# The net spin moments per atom of crystals that contain calcium

Calculations with PBE in FLEUR give the net spin moments per atom of the 18 crystals that contain calcium collected in the table. Before these calculations, the structures were relaxed with PBEsol. Note the difference in kind: the mean atomic mass comes from the formula, not from the calculations.

```
crystal            structure  net moment per atom (μB)  mean atomic mass (u)
CaHfFe4                F-43m                      0.92                    74
CaZrFe4                F-43m                      0.92                    59
CaScFe4                F-43m                      0.91                    51
CaHoPd2              Heusler                      0.91                   104
SrCaFe2O4             P4/mmm                      0.73                    38
CaFeO2                P4/mmm                      0.69                    32
CaMnSi                P4/nmm                      0.61                    41
SrCaMn2O6              Fm-3m                      0.60                    33
Ca3Ce3Sn2               Pmmm                      0.50                    97
CaCoO2                P4/mmm                      0.41                    33
CaNi5                 P6/mmm                      0.34                    56
CaRuO3      cubic perovskite                      0.34                    38
CaCeSbO               P4/nmm                      0.25                    79
CaFeH3      cubic perovskite                      0.21                    20
Ca2HfRuO6               I4/m                      0.20                    46
SrCaHfRuO6               I-4                      0.20                    50
CaCoNiAs2              I-4m2                      0.20                    62
CaMn2Sb2               P-3m1                      0.00                    79
```

CaScFe4 and SrCaHfRuO6 have nearly the same mean atomic mass (51 u and 50 u), but clearly different net spin moment per atom (0.91 μB and 0.20 μB). There is no obvious connection here between mean atomic mass and net spin moment per atom.